Calculated data: elastic constant C13, elastic constant C44, volume per atom and maximum zone-centre phonon frequency without LO shift of 10 crystals of space group I4/mmm that contain silicon. Method: PBEsol. Program: Quantum ESPRESSO 7.5.

| crystal | C13 (GPa) | C44 (GPa) | volume per atom (Å³) | max. phonon at Γ, no LO shift (cm⁻¹) |
|---|---|---|---|---|
| WSi2 | 102 | 211.90 | 13.4 | 452 |
| SrCd2Si2 | 49 | 33.22 | 21.9 | 420 |
| LaRu2Si2 | 79 | 75.94 | 17.4 | 398 |
| LaIr2Si2 | 95 | 115.39 | 17.2 | 411 |
| TaSi2 | 108 | 195.94 | 14.4 | 350 |
| ZrPd2Si2 | 151 | 65.77 | 15.6 | 532 |
| LaNi2Si2 | 99 | 72.33 | 15.9 | 340 |
| BaMg2Si2 | 35 | 51.49 | 23.2 | 362 |
| LaRh2Si2 | 96 | 101.87 | 17.1 | 359 |
| LaCo2Si2 | 101 | 112.00 | 15.6 | 389 |

The volume per atom mostly runs against the elastic constant C44. A higher elastic constant C44 tends to mean a smaller volume per atom. LaIr2Si2 goes against this: its elastic constant C44 is higher than that of ZrPd2Si2 (115.39 GPa against 65.77 GPa), yet its volume per atom is larger (17.2 Å³ against 15.6 Å³). For LaCo2Si2 112.00 GPa, LaRh2Si2 101.87 GPa, LaIr2Si2 115.39 GPa, only one element differs, going down its group. The elastic constant C44 is not monotonic along the series.